For 11 point defects in crystals that contain selenium, the change in volume per atom, distance to the site's neighbours and substitution energy were computed with rVV10 in the unnamed code. The table shows them.

```
crystal    crystal structure                      defect  change in volume (%)  mean distance to neighbours (Å)  substitution energy (eV)
SnPbTeSe2                R3m  Br-doped, cell of 35 atoms                  0.05                            3.234                    −1.550
InBi3Se6                  Cm  Ti-doped, cell of 30 atoms                 −2.00                            2.696                    −1.210
InSe                   P-6m2  Sr-doped, cell of 32 atoms                  2.32                            3.007                    −0.629
TaSe2                  P-6m2   S-doped, cell of 36 atoms                 −0.46                            2.499                    −0.618
MoSe2               P6_3/mmc  Hf-doped, cell of 24 atoms                  1.83                            2.645                    −0.532
TaMoTeSe3               P3m1  Nb-doped, cell of 24 atoms                  0.93                            2.708                    −0.523
PtSe2              CdI2 type  Li-doped, cell of 27 atoms                 −1.60                            2.655                    −0.036
GaSe                   P-6m2  Li-doped, cell of 32 atoms                 −0.80                            2.487                     0.302
Mo2Te3Se                P3m1  Sb-doped, cell of 36 atoms                 −0.61                            2.801                     1.017
In2SeS                   R3m  Sb-doped, cell of 32 atoms                  2.42                            2.791                     2.005
TiSe2              CdI2 type  Au-doped, cell of 27 atoms                  0.39                            2.695                     4.134
```

Sorting by distance to the site's neighbours does not sort the substitution energy in any recognizable way. Of the crystals in the table, Au-doped TiSe2 has the highest substitution energy, 4.134 eV, and Br-doped SnPbTeSe2 the lowest substitution energy, −1.550 eV.

The energies given are for neutral defects, and the atoms added or removed are exchanged with the pure elements.